Calculations with r2SCAN in VASP yield the outward shift of the neighbours, maximum shift of a host atom and maximum gap near the Fermi level for 9 point defects in crystals that contain carbon. These values make up the table.

```
crystal  crystal structure                                                      defect  mean outward shift of neighbours (Å)  max. shift of a host atom (Å)  max. gap near the Fermi level (eV)
SiGe3C4                 Cm                   C vacancy (site 4 of 4), cell of 31 atoms                                 0.009                           0.17                                 0.2
Si5SnC6                 C2            Si-on-C antisite (site 3 of 3), cell of 36 atoms                                 0.254                           0.27                                 1.2
Si7SnC8                 Pm            C-on-Si antisite (site 5 of 7), cell of 32 atoms                                −0.164                           0.19                                 1.6
HfSiC2                P3m1  Si-on-C antisite (next to 1 Hf and 3 Si), cell of 32 atoms                                 0.260                           0.46                                 0.7
SiC                 P6_3mc            C-on-Si antisite (site 2 of 2), cell of 32 atoms                                −0.167                           0.20                                 1.8
GeC                      –                   C-on-Ge antisite, sheet, cell of 32 atoms                                −0.355                           0.36                                 1.9
HfSi4C5                I-4  Si-on-C antisite (next to 1 Hf and 3 Si), cell of 40 atoms                                 0.336                           0.68                                 1.3
TiSi4C5                R3m                  Si vacancy (site 1 of 4), cell of 39 atoms                                 0.301                           0.38                                 0.9
KCSN                  Pbcm                                 K vacancy, cell of 31 atoms                                 0.226                           0.28                                 4.3
```

The maximum shift of a host atom is largest for the Si-on-C antisite in HfSi4C5 (0.68 Å). It is smallest for the C vacancy in SiGe3C4 (0.17 Å). The maximum shift of a host atom and the outward shift of the neighbours mostly rise together in this table. The tendency does not hold for the C-on-Ge antisite in GeC and the C vacancy in SiGe3C4. Although the maximum shift of a host atom is larger for the C-on-Ge antisite in GeC, at 0.36 Å compared with 0.17 Å, its outward shift of the neighbours of −0.355 Å is smaller than the 0.009 Å of the C vacancy in SiGe3C4.